For 7 films that contain nickel, the surface energy, density of states near the Fermi level and mean nearest-neighbour distance were calculated with vdW-DF-C09, using SIESTA 5.4.2, and are collected in the following table.

| crystal | crystal structure | film | surface energy (J/m²) | DOS within 0.2 eV of the Fermi level (states/eV per atom) | mean nearest-neighbour distance (Å) |
|---|---|---|---|---|---|
| NiS(10-10) | NiAs type | 11.8 Å | 1.015 | 0.71 | 2.3173 |
| BaNi2P2(100) | I4/mmm | 4.0 Å | 1.265 | 0.49 | 2.3444 |
| Ga4Ni3(110) | C2/m | 10.9 Å | 1.621 | 0.51 | 2.3924 |
| Ni2Cu5(100) | C2/m | 8.2 Å | 2.644 | 0.67 | 2.4495 |
| Ni2Pt(100) | Immm | 6.7 Å | 2.988 | 1.67 | 2.4693 |
| In2Ni3Bi2(001) | C2/m | 15.4 Å | 1.133 | 0.63 | 2.6096 |
| InNi2Sn(110) | Heusler | 6.7 Å | 1.120 | 0.59 | 2.6528 |

No clear tendency is found when the surface energy is compared with the density of states near the Fermi level in this set. The density of states near the Fermi level is highest for Ni2Pt(100) (1.67 states/eV per atom) and lowest for BaNi2P2(100) (0.49 states/eV per atom).